### Crystals that contain aluminium: mean nearest-neighbour distance and maximum atomic spin moment

Given below are mean nearest-neighbour distance and maximum atomic spin moment of 8 crystals that contain aluminium, as calculated with PBE using VASP 6.6.1. No calculation was needed for the mean atomic mass, which follows directly from the formula.

<table>
<tr><th>crystal</th><th>structure</th><th>mean atomic mass (u)</th><th>mean nearest-neighbour distance (Å)</th><th>max. spin moment of an atom (μB)</th></tr>
<tr><td>EuAl2Ga2</td><td>I4/mmm</td><td>69</td><td>2.71</td><td>6.550</td></tr>
<tr><td>MnAlCoSn</td><td>F-43m</td><td>65</td><td>2.70</td><td>3.232</td></tr>
<tr><td>Pr2TiAlO6</td><td>R-3</td><td>45</td><td>2.03</td><td>2.126</td></tr>
<tr><td>Al2CoCu2</td><td>R3m</td><td>48</td><td>2.51</td><td>1.019</td></tr>
<tr><td>Mn4Al11</td><td>P-1</td><td>34</td><td>2.45</td><td>0.773</td></tr>
<tr><td>Al2CuO4</td><td>spinel</td><td>26</td><td>1.94</td><td>0.632</td></tr>
<tr><td>TiAl4Mo</td><td>F222</td><td>42</td><td>2.69</td><td>0.512</td></tr>
<tr><td>Mn6AlSi</td><td>Pm-3</td><td>48</td><td>2.27</td><td>0.503</td></tr>
</table>

A tendency is seen: as the mean nearest-neighbour distance rises, the mean atomic mass mostly rises with it. Against this trend, the mean atomic mass of TiAl4Mo (42 u) is lower than that of Mn6AlSi (48 u), even though the mean nearest-neighbour distance of TiAl4Mo (2.69 Å) is larger than that of Mn6AlSi (2.27 Å). Similar mean nearest-neighbour distance does not imply similar mean atomic mass, as shown by EuAl2Ga2 (2.71 Å, 69 u) and TiAl4Mo (2.69 Å, 42 u). EuAl2Ga2 has the largest mean nearest-neighbour distance in the table, at 2.71 Å. Al2CuO4 has the smallest, at 1.94 Å.